Calculated maximum atomic spin moment and density of states near the Fermi level of films with (001) faces that contain cobalt

We ran PBE calculations in SIESTA for 10 films with (001) faces that contain cobalt. The table shows the resulting maximum atomic spin moment and density of states near the Fermi level. The structures were relaxed beforehand with PBEsol.

```
crystal	crystal structure	film	max. spin moment of an atom (μB)	DOS within 0.2 eV of the Fermi level (states/eV per atom)
CoCu3(001)	C2/c	7.0 Å	1.721	0.84
CoCu(001)	P2/m	18.2 Å	1.675	0.84
FeCo(001)	Imma	7.9 Å	2.838	0.74
Co2Pd3(001)	–	10 Å, Co at the surface	2.078	1.25
Fe2CoO3(001)	I4/mmm	6.3 Å	3.697	0.84
Mn2CoO3(001)	Immm	17.8 Å	4.487	0.62
Co2Cu(001)	P2/m	6.1 Å	1.715	0.96
Co(001)	Fd-3m	7.5 Å	1.870	1.17
CoRuSi2(001)	P2_1	13.7 Å	0.587	0.51
MnCoSi(001)	Pnma	13.6 Å	3.641	0.76
```

We see no clear link between the maximum atomic spin moment and the density of states near the Fermi level here. In density of states near the Fermi level, CoRuSi2(001) sits at the bottom with 0.51 states/eV per atom. Co2Pd3(001) sits at the top with 1.25 states/eV per atom.